The table lists work function, density of states near the Fermi level and surface energy for 6 films with (001) faces. All values were obtained from optB88-vdW calculations in SIESTA 5.4.2.

```
crystal	crystal structure	film	work function (eV)	DOS within 0.2 eV of the Fermi level (states/eV per atom)	surface energy (J/m²)
FeRu(001)	Fd-3m	5.5 Å	4.6	1.7	2.917
ScAg2(001)	I4/mmm	13.5 Å	4.3	0.8	1.574
NiSi(001)	Pnma	11.2 Å	4.5	0.4	2.052
IrTe2(001)	C2/m	9.0 Å	4.6	0.3	0.957
Ag3Sn(001)	Pmmn	10.5 Å	4.4	0.3	0.825
CdAg2(001)	Immm	9.0 Å	4.2	0.3	1.157
```

The data show a tendency for density of states near the Fermi level to be higher where surface energy is higher. Compared with ScAg2(001), NiSi(001) has a higher surface energy (2.052 J/m² versus 1.574 J/m²) and yet a lower density of states near the Fermi level (0.4 states/eV per atom versus 0.8 states/eV per atom).